Table of lattice parameter a and density for crystals of the CsCl type

Calculations with MACE-MPA-0 in MACE give the lattice parameter a and density listed below for 11 crystals of the CsCl type.

<table>
<tr><th>crystal</th><th>a (Å)</th><th>density (g/cm³)</th></tr>
<tr><td>LuMg</td><td>3.733</td><td>6.4</td></tr>
<tr><td>NbCo</td><td>3.082</td><td>8.6</td></tr>
<tr><td>ScPd</td><td>3.314</td><td>6.9</td></tr>
<tr><td>HfW</td><td>3.360</td><td>15.9</td></tr>
<tr><td>ZrCo</td><td>3.194</td><td>7.7</td></tr>
<tr><td>YRh</td><td>3.440</td><td>7.8</td></tr>
<tr><td>AlPt</td><td>3.078</td><td>12.6</td></tr>
<tr><td>ScPt</td><td>3.295</td><td>11.1</td></tr>
<tr><td>BePd</td><td>2.830</td><td>8.5</td></tr>
<tr><td>ScNi</td><td>3.175</td><td>5.4</td></tr>
<tr><td>TiAu</td><td>3.270</td><td>11.6</td></tr>
</table>

In this set of crystals, the lattice parameter a does not follow the density in any recognizable way. For ScNi 5.4 g/cm³, ScPd 6.9 g/cm³, ScPt 11.1 g/cm³, where one element is replaced by the next one down its group, the density increases at each step.